The table lists Grüneisen parameter, density of states near the Fermi level, entropy at 298 K and longitudinal speed of sound for 8 crystals that contain tantalum, calculated at the PBEsol level with VASP 6.6.1.

| crystal | structure | Grüneisen parameter at 300 K | DOS within 0.2 eV of the Fermi level (states/eV per atom) | entropy at 298 K (J/(K·mol of atoms)) | longitudinal speed of sound (km/s) |
|---|---|---|---|---|---|
| TaRh3 | Cu3Au type | 2.25 | 0.52 | 31.8 | 6.1 |
| TaNbC2 | P4/mmm | 1.89 | 0.33 | 18.6 | 7.5 |
| Ti2TaC2N | P-3m1 | 1.80 | 0.35 | 15.8 | 8.2 |
| ZrTa3C4 | Pmmm | 1.91 | 0.32 | 19.6 | 7.0 |
| Ta2Co | I4/mcm | 1.86 | 0.82 | 35.1 | 4.8 |
| TaNi3 | I4/mmm | 1.92 | 0.37 | 29.7 | 5.5 |
| TaCu2Ir | P4/mmm | 2.35 | 0.91 | 37.3 | 4.5 |
| TaW2Mo | Pmmm | 1.61 | 0.41 | 31.9 | 5.2 |

The longitudinal speed of sound is highest for Ti2TaC2N, at 8.2 km/s, and lowest for TaCu2Ir, at 4.5 km/s. A higher longitudinal speed of sound tends to go with a lower entropy at 298 K. Compared with TaNi3, TaRh3 has a higher longitudinal speed of sound, 6.1 km/s against 5.5 km/s, but a higher entropy at 298 K, 31.8 J/(K·mol of atoms) against 29.7 J/(K·mol of atoms). Averaged over the 3 crystals that contain carbon, the longitudinal speed of sound is 7.6 km/s. The remaining crystals average 5.2 km/s.